The density and volume per atom of crystals of space group P4/mmm

This table gives the density and volume per atom of 19 crystals of space group P4/mmm. The figures were calculated, using PBE within VASP. We include the mean atomic mass for comparison, but it is derived from the formula rather than from the calculations.

| crystal | density (g/cm³) | volume per atom (Å³) | mean atomic mass (u) |
|---|---|---|---|
| Pb2SbBr | 7.5 | 33.9 | 154 |
| In2BrCl | 4.7 | 30.3 | 86 |
| NaPb | 6.6 | 29.1 | 115 |
| InAuSe | 7.5 | 29.0 | 130 |
| AgBiSe2 | 7.7 | 25.5 | 119 |
| Mg4As2S | 3.0 | 22.2 | 40 |
| Al2Mo | 4.3 | 19.2 | 50 |
| Li2Mg4GaAg | 3.2 | 18.5 | 36 |
| GeSn3O4 | 6.3 | 16.2 | 62 |
| LiAg | 6.0 | 16.0 | 57 |
| Nb2Ru9Mo | 11.3 | 14.6 | 99 |
| K2BiSbO6 | 5.8 | 14.5 | 50 |
| Ba2VInO6 | 6.3 | 14.1 | 54 |
| Mg2ScBiO6 | 4.8 | 13.7 | 40 |
| MoS2O9 | 3.6 | 11.7 | 25 |
| MoSO6 | 4.1 | 11.4 | 28 |
| AlFeNi6 | 8.0 | 11.2 | 54 |
| ZrWN2 | 11.3 | 11.1 | 76 |
| RuWN2 | 12.7 | 10.2 | 78 |

The highest density in the table belongs to RuWN2, at 12.7 g/cm³, and the lowest to Mg4As2S, at 3.0 g/cm³. As a general trend, a crystal with a higher mean atomic mass tends to have a higher density too.

Compare Pb2SbBr with RuWN2. The mean atomic mass is 154 u for Pb2SbBr and 78 u for RuWN2, so Pb2SbBr has the higher mean atomic mass, but its density is lower: 7.5 g/cm³ against 12.7 g/cm³. It may seem odd that Pb2SbBr, with the heavier atoms, is less dense than RuWN2. The explanation is simply that its atoms take up more room (33.9 Å³ against 10.2 Å³), and density is mean atomic mass over volume per atom. The mean density is 3.6 g/cm³ among the 3 crystals that contain sulfur and 7.1 g/cm³ among those that do not.